## Computed minimum direct gaps for a set of crystals of space group Cm

We calculated the minimum direct gaps of 9 crystals of space group Cm with PW91, using GPAW 26.7.0, and collect the results in the table below. Prior to these calculations, the crystal structures were relaxed with r2SCAN. Unlike the other columns, the mean atomic mass does not result from the calculations and is obtained from the formula alone. Whether all of these crystals can actually be made is not something these calculations can show, and some are known only on paper.

```
crystal,minimum direct gap (eV),mean atomic mass (u)
ZnBeHgTe3,0.93,109.63
ZnCd3Te4,0.68,114.13
ZnCdHgTe3,0.26,126.86
ZnCdHgS3,0.69,79.09
CaMg2CdTe4,1.78,88.94
Mg2In2CdSiO8,1.46,39.05
Sc3AlIn3N7,1.38,43.17
Ge2Sn2Te3Se,0.48,105.56
CaMg2CdSe4,1.97,64.62
```

For the majority of entries, a crystal whose minimum direct gap is larger than that of another has a lower mean atomic mass. For CaMg2CdTe4 and Sc3AlIn3N7 the trend is reversed: CaMg2CdTe4 has the larger minimum direct gap of the two (1.78 eV against 1.38 eV), while its mean atomic mass is higher (88.94 u against 43.17 u). Averaged over the 3 crystals that contain magnesium, the minimum direct gap is 1.74 eV, against 0.74 eV for the others. Of all entries, the minimum direct gap is largest for CaMg2CdSe4, at 1.97 eV, and smallest for ZnCdHgTe3, at 0.26 eV.